### A table of crystals of space group Cm that contain phosphorus with their band gaps

Below are the band gaps of 11 crystals of space group Cm that contain phosphorus. We calculated them with SCAN, using VASP. The calculations used structures already relaxed with a different method, r2SCAN. One column is different: the mean atomic mass is taken from the formula, not from the calculations.

```
crystal     mean atomic mass (u)  band gap (eV)
B6PN5                      13.82          1.667
Ga2PN                      46.11          0.215
AlGaAsP                    50.65          1.724
AlGa2In3P6                 58.06          1.312
AlInAsP                    61.92          1.445
In2PN                      68.66          0.000
Ga6SbAs3P2                 68.90          0.366
Ag10SbPS8                  74.40          1.043
In3SbAsP                   95.35          0.000
Au4AsP5                   101.77          0.000
Au4As5P                   119.35          0.000
```

- The mean band gap is 1.494 eV for the 3 crystals that contain aluminium, and 0.411 eV for the rest.
- Crystals with a higher mean atomic mass tend to have a smaller band gap. The rule is not strict.
- Compare AlInAsP and Ga2PN. AlInAsP has the higher mean atomic mass, 61.92 u against 46.11 u. But its band gap, 1.445 eV, is larger than the 0.215 eV of Ga2PN.